We ran PBE calculations in GPAW for 11 films that contain silicon. The table gives the resulting minimum direct gap and ionisation energy for each of them. Before these calculations, all structures had been relaxed with PBEsol.

```
crystal	crystal structure	film	minimum direct gap (eV)	ionisation energy (eV)
Si5Sn(010)	Imm2	11.9 Å, H-capped	0.6	4.3
Si2SeO3(0001)	–	7 Å, Se at the surface	2.5	6.1
Si2SO3(0001)	–	7 Å, S at the surface	3.1	6.8
Si5Ge(100)	I-4m2	5.8 Å, H-capped	1.6	4.7
ZnSiN2(11-20)	P3m1	9.1 Å	1.1	5.1
Si3N4(0001)	–	7 Å, N at the surface	1.9	5.6
Mg5Si5Sb2As8(11-20)	–	10 Å, Sb at the surface	0.4	4.5
K2SiF6(110)	Fm-3m	11.5 Å	6.6	8.1
ZnSiS3(010)	Cc	22.2 Å	2.1	5.8
Si4SbN3O2(110)	–	9 Å, Sb at the surface	1.7	4.9
SiO2(001)	–	9 Å, O at the surface	3.8	8.1
```

There is a general tendency for a higher ionisation energy to come with a larger minimum direct gap, with some exceptions. An exception to this trend shows up with Si5Sn(010) and Mg5Si5Sb2As8(11-20). Although Si5Sn(010) has the larger minimum direct gap of the two (0.6 eV against 0.4 eV), its ionisation energy is lower, at 4.3 eV against 4.5 eV. Among these crystals, K2SiF6(110) has the largest minimum direct gap, at 6.6 eV, while Mg5Si5Sb2As8(11-20) has the smallest minimum direct gap, at 0.4 eV.